## Data on minimum direct gaps for crystals that contain tellurium

Calculations with LDA in PySCF supplied the minimum direct gaps shown here for 9 crystals that contain tellurium. Geometries come from an earlier relaxation with rev-vdW-DF2. Only the formula is needed for the mean atomic mass, so it is not a result of the calculations.

<table>
<tr><th>crystal</th><th>mean atomic mass (u)</th><th>minimum direct gap (eV)</th></tr>
<tr><td>WTeS (R3m)</td><td>114</td><td>1.5</td></tr>
<tr><td>WTeS (Pm)</td><td>114</td><td>0.8</td></tr>
<tr><td>W3MoTe8 (Pmm2)</td><td>139</td><td>0.7</td></tr>
<tr><td>Mo4Te7S (Pm)</td><td>109</td><td>0.7</td></tr>
<tr><td>MoTeSe (P-6m2)</td><td>101</td><td>0.6</td></tr>
<tr><td>GeSnTeSe (Pmc2_1)</td><td>99</td><td>0.6</td></tr>
<tr><td>Mo2Te3S (P3m1)</td><td>101</td><td>0.5</td></tr>
<tr><td>GeSnBi2Te5 (R3m)</td><td>139</td><td>0.4</td></tr>
<tr><td>SnBiSbTe4 (R3m)</td><td>137</td><td>0.2</td></tr>
</table>

Values of minimum direct gap range from 0.2 eV for SnBiSbTe4 up to 1.5 eV for WTeS (R3m). Sorted by mean atomic mass, the crystals fall in no recognizable order of minimum direct gap. The 3 crystals that contain tungsten have a mean minimum direct gap of 1.0 eV, the others one of 0.5 eV.